**Maximum shift of a host atom and outward shift of the neighbours calculated for nitrogen vacancies**

For 11 nitrogen vacancies, the maximum shift of a host atom and outward shift of the neighbours were computed at the PET-OMAD-S level with UPET 0.3.1. The results are collected in the table.

```
crystal,crystal structure,defect,max. shift of a host atom (Å),mean outward shift of neighbours (Å)
Ta6CN2,P312,"N vacancy (site 2 of 2), cell of 26 atoms",0.04,0.00
TaNb3VN5,P3m1,"N vacancy (site 4 of 5), cell of 39 atoms",0.03,0.01
HfTiN2,P4/mmm,"N vacancy (next to 4 Hf and 2 Ti), cell of 31 atoms",0.05,0.02
ZrHf3Ti2N6,C2/m,"N vacancy (next to 3 Hf, 1 Ti and 2 Zr), cell of 23 atoms",0.08,0.03
YIn3N4,Pm-3m,"N vacancy (next to 6 In), cell of 31 atoms",0.04,0.04
Hf4C3N,R-3m,"N vacancy, cell of 31 atoms",0.04,0.04
ZrHfN2,R-3m,"N vacancy, cell of 27 atoms",0.05,0.04
AlGaAsN,P3m1,"N vacancy (next to 4 Al), cell of 31 atoms",0.39,0.05
ZrHfTiN3,P3m1,"N vacancy (next to 3 Ti and 3 Zr), cell of 23 atoms",0.10,0.07
ZrTi4N5,R-3m,"N vacancy (site 2 of 3), cell of 39 atoms",0.07,0.07
HfTi3C2N2,Pmmm,"N vacancy (next to 2 Hf and 4 Ti), cell of 31 atoms",0.09,0.07
```

The maximum shift of a host atom is mostly larger where the outward shift of the neighbours is larger. An exception is formed by the N vacancy in YIn3N4 and the N vacancy in HfTiN2: the outward shift of the neighbours of the N vacancy in YIn3N4 (0.04 Å) is larger than that of the N vacancy in HfTiN2 (0.02 Å), yet its maximum shift of a host atom (0.04 Å) is smaller than that of the N vacancy in HfTiN2 (0.05 Å). The maximum shift of a host atom ranges from 0.03 Å for the N vacancy in TaNb3VN5 to 0.39 Å for the N vacancy in AlGaAsN.